### Computed Young's modulus, entropy at 298 K, Poisson's ratio and Debye temperature of crystals of space group P4/mmm

Below are PET-OMAD-S values of Young's modulus, entropy at 298 K, Poisson's ratio and Debye temperature for 11 crystals of space group P4/mmm, obtained with UPET.

\begin{tabular}{lrrrr}
\hline
crystal & Young's modulus (GPa) & entropy at 298 K (J/(K·mol of atoms)) & Poisson's ratio & elastic Debye temperature (K) \\
\hline
TiNbH4 & 65 & 10.8 & 0.43 & 353.94 \\
VWSi4 & 363 & 20.7 & 0.19 & 634.26 \\
TaW2Mo & 250 & 33.0 & 0.34 & 313.74 \\
PtRu & 413 & 33.8 & 0.27 & 418.84 \\
La2PS & 70 & 35.7 & 0.35 & 247.00 \\
K2PtCl4 & 22 & 39.8 & 0.24 & 171.40 \\
Y2BiAs & 98 & 39.9 & 0.25 & 258.80 \\
Na2BrCl & 34 & 40.4 & 0.25 & 253.07 \\
CaPbSe2 & 66 & 43.8 & 0.27 & 225.95 \\
RbKCl2 & 23 & 45.5 & 0.27 & 196.60 \\
Rb2BrCl & 20 & 51.7 & 0.28 & 153.99 \\
\hline
\end{tabular}

The entropy at 298 K appears unrelated to the Poisson's ratio within this set. TiNbH4 has the highest Poisson's ratio (0.43), VWSi4 the lowest (0.19).